Table of computed elastic constant C11 and lattice parameter a for crystals of space group P6_3/mmc

Below we give the elastic constant C11 and lattice parameter a for 8 crystals of space group P6_3/mmc, as calculated with rev-vdW-DF2 in Quantum ESPRESSO.

```
crystal  C11 (GPa)   a (Å)
C          1059.65  2.4682
BN          874.74  2.5112
MoS2        221.24  3.1709
WS2         241.98  3.1711
BP          401.76  3.2145
MoSe2       176.06  3.2989
WSe2        191.25  3.3018
WTe2        131.75  3.5424
```

The table spans elastic constant C11 values between 131.75 GPa, for WTe2, and 1059.65 GPa, for C. A higher elastic constant C11 mostly goes with a smaller lattice parameter a in this set. One exception is BP: its elastic constant C11 is higher than that of MoS2 (401.76 GPa against 221.24 GPa), yet its lattice parameter a is larger (3.2145 Å against 3.1709 Å). In the series WS2 241.98 GPa, WSe2 191.25 GPa, WTe2 131.75 GPa, one element moves down its group of the periodic table, and the elastic constant C11 decreases with every step.